The table lists band gap, density of states near the Fermi level and mean nearest-neighbour distance for 13 crystals that contain zirconium, calculated with rSCAN in VASP. The mean atomic mass is not a calculated result but follows from the formula.

| crystal | band gap (eV) | DOS within 0.2 eV of the Fermi level (states/eV per atom) | mean atomic mass (u) | mean nearest-neighbour distance (Å) |
|---|---|---|---|---|
| ZrTi (CsCl type) | 0.000 | 2.1 | 70 | 2.955 |
| Zr3C (R-3c) | 0.000 | 0.8 | 71 | 2.304 |
| ZrHf (WC type) | 0.000 | 0.8 | 135 | 3.150 |
| ZrAs (rock salt) | 0.000 | 0.5 | 83 | 2.727 |
| ZrTi2Si2Ge (Cmmm) | 0.000 | 0.5 | 53 | 2.612 |
| BaZrFe2O6 (P4/mmm) | 0.000 | 0.5 | 44 | 2.047 |
| ZrH (P4_2/mmc) | 0.000 | 0.4 | 46 | 2.043 |
| Zr2Hf2VN5 (R-3m) | 0.000 | 0.4 | 66 | 2.215 |
| ZrSi (Cmmm) | 0.000 | 0.4 | 60 | 2.725 |
| Zr2Hf2NbN5 (R-3m) | 0.000 | 0.3 | 70 | 2.236 |
| ZrTiN2 (P-6m2) | 0.000 | 0.3 | 42 | 2.190 |
| Zr2CN (R-3m) | 0.000 | 0.3 | 52 | 2.298 |
| ZrC (NiAs type) | 0.000 | 0.3 | 52 | 2.398 |

The mean atomic mass and the mean nearest-neighbour distance largely follow each other: a higher mean atomic mass usually comes with a larger mean nearest-neighbour distance. An exception: the mean atomic mass of Zr2Hf2VN5 is higher than that of ZrC (66 u against 52 u), whereas its mean nearest-neighbour distance is smaller (2.215 Å against 2.398 Å). Likewise, Zr2Hf2NbN5 combines a higher mean atomic mass than ZrTi2Si2Ge (70 u versus 53 u) with a smaller mean nearest-neighbour distance (2.236 Å versus 2.612 Å). Of the crystals listed, ZrHf has the largest mean nearest-neighbour distance (3.150 Å) and ZrH the smallest mean nearest-neighbour distance (2.043 Å).